Calculated surface energy, mean nearest-neighbour distance and work function for films that contain zirconium

The table below lists surface energy, mean nearest-neighbour distance and work function for 9 films that contain zirconium. All values were calculated with r2SCAN in the unnamed code.

| crystal | crystal structure | film | surface energy (J/m²) | mean nearest-neighbour distance (Å) | work function (eV) |
|---|---|---|---|---|---|
| ZrCoBC(100) | P4/nmm | 6.7 Å | 3.033 | 1.8238 | 4.331 |
| ZrTiVN3(11-20) | P3m1 | 4.6 Å | 2.669 | 2.0168 | 3.001 |
| ZrTi7N4(010) | Amm2 | 7.0 Å | 2.424 | 2.0350 | 3.592 |
| ZrHfNbN3(11-20) | P3m1 | 6.3 Å | 2.641 | 2.1124 | 2.917 |
| ZrHfN2(110) | P4/mmm | 6.8 Å | 1.589 | 2.2139 | 2.111 |
| Zr2CN(110) | P4/mmm | 11.5 Å | 1.600 | 2.2363 | 2.784 |
| Zr2Fe(101) | I4/mcm | 8.3 Å | 1.935 | 2.5206 | 3.724 |
| ZrPd7As2(100) | I4/mmm | 4.0 Å | 1.365 | 2.5217 | 4.598 |
| ZrRu(110) | CsCl type | 9.1 Å | 2.291 | 2.7407 | 4.291 |

The surface energy of ZrCoBC(100) is the highest here, 3.033 J/m². The surface energy of ZrPd7As2(100) is the lowest, 1.365 J/m². Surface energy and mean nearest-neighbour distance mostly move in opposite directions. Where the surface energy is higher, the mean nearest-neighbour distance is usually smaller. Compare ZrRu(110) with ZrHfN2(110). ZrRu(110) has the higher surface energy of the two, 2.291 J/m² against 1.589 J/m². Its mean nearest-neighbour distance is still larger, 2.7407 Å against 2.2139 Å.